The table lists the shear modulus, longitudinal speed of sound, elastic constant C44 and maximum zone-centre phonon frequency without LO shift of 17 crystals of space group R3m, all calculated with PBEsol in VASP.

```
crystal      shear modulus (GPa)  longitudinal speed of sound (km/s)  C44 (GPa)  max. phonon at Γ, no LO shift (cm⁻¹)
Al4P3N                     44.34                                 7.9       40.7                                 679.9
ScAlO3                     97.03                                 9.3      124.6                                 668.4
MgZnCd2O4                  26.12                                 5.1       19.8                                 598.6
YScN2                      33.30                                 6.5       25.1                                 593.6
Zn3CdO4                    27.51                                 5.3       17.7                                 568.1
Al2In3P5                   36.58                                 5.6       32.0                                 438.8
AlIn4P5                    34.32                                 5.1       30.0                                 430.5
GaSbP6                     30.79                                 4.8       29.9                                 387.2
Ga4InP5                    47.18                                 5.8       41.4                                 381.5
Al2Ga2InAs5                37.19                                 4.9       32.7                                 364.8
Al3GaSb2As2                31.78                                 4.8       29.1                                 356.5
ScCdSbS                     8.28                                 3.6        5.5                                 341.4
ZnS                        34.25                                 5.4       29.4                                 337.3
Al3GaInSb5                 27.25                                 4.3       24.1                                 322.3
Ti2NiPtGe2                 73.41                                 5.5       70.3                                 295.8
Mg2ZnCd2Te5                14.00                                 3.4       11.9                                 277.1
NbAu3Te3Se                 18.56                                 2.7       20.5                                 269.2
```

Of all entries, Al4P3N shows the highest maximum zone-centre phonon frequency without LO shift and NbAu3Te3Se the lowest, with 679.9 cm⁻¹ and 269.2 cm⁻¹ respectively. Crystals with a higher maximum zone-centre phonon frequency without LO shift mostly have a higher longitudinal speed of sound as well. With a maximum zone-centre phonon frequency without LO shift of 387.2 cm⁻¹, GaSbP6 exceeds Ti2NiPtGe2 (295.8 cm⁻¹) in this respect, yet the longitudinal speed of sound of GaSbP6, 4.8 km/s, is lower than that of Ti2NiPtGe2, 5.5 km/s. Also at odds with the tendency are MgZnCd2O4 and Ga4InP5. With 598.6 cm⁻¹ against 381.5 cm⁻¹, MgZnCd2O4 has the higher maximum zone-centre phonon frequency without LO shift, while its longitudinal speed of sound is lower (5.1 km/s compared with 5.8 km/s for Ga4InP5).